## Table of Young's modulus and longitudinal speed of sound for crystals that contain hafnium

We calculated the Young's modulus and longitudinal speed of sound of 13 crystals that contain hafnium. The method was GFN1-xTB, and the program was tblite. The results are in the table. No calculation was needed for the mean atomic mass. The formula fixed it.

| crystal | structure | Young's modulus (GPa) | mean atomic mass (u) | longitudinal speed of sound (km/s) |
|---|---|---|---|---|
| HfTi3C2N2 | Pmm2 | 305.3 | 46.8 | 6.97 |
| HfTi3C2N2 | Pmmm | 307.9 | 46.8 | 6.99 |
| HfTiV2C2N2 | P4/mmm | 300.8 | 47.5 | 6.79 |
| HfV3C4 | C2/m | 272.7 | 47.4 | 6.45 |
| HfSi5N8 | I-4 | 177.9 | 30.8 | 7.74 |
| Zr3HfSe7S | C2 | 55.1 | 86.4 | 3.53 |
| HfSi4GeN8 | R3m | 342.1 | 34.0 | 8.17 |
| HfV3C4 | Pm-3m | 291.7 | 47.4 | 6.80 |
| HfSi5N8 | Pm | 147.3 | 30.8 | 7.45 |
| HfSi4GeN8 | F-43m | 265.8 | 34.0 | 7.64 |
| HfSi5N8 | F-43m | 276.4 | 30.8 | 8.16 |
| Hf2Ti5N7 | Immm | 272.3 | 49.6 | 6.41 |
| HfSi4GeN8 | I-4 | 163.3 | 34.0 | 7.13 |

The longitudinal speed of sound ranged from 3.53 km/s for Zr3HfSe7S to 8.17 km/s for HfSi4GeN8 (R3m). We saw a tendency in the table. Where the mean atomic mass was higher, the longitudinal speed of sound was mostly lower. An exception appeared with HfSi4GeN8 (R3m). Its mean atomic mass of 34.0 u exceeded the 30.8 u of HfSi5N8 (Pm). Its longitudinal speed of sound of 8.17 km/s was nonetheless higher than that of HfSi5N8 (Pm), which was 7.45 km/s. The mean longitudinal speed of sound was 7.34 km/s for the 10 crystals that contain nitrogen. It was 5.59 km/s for all other crystals.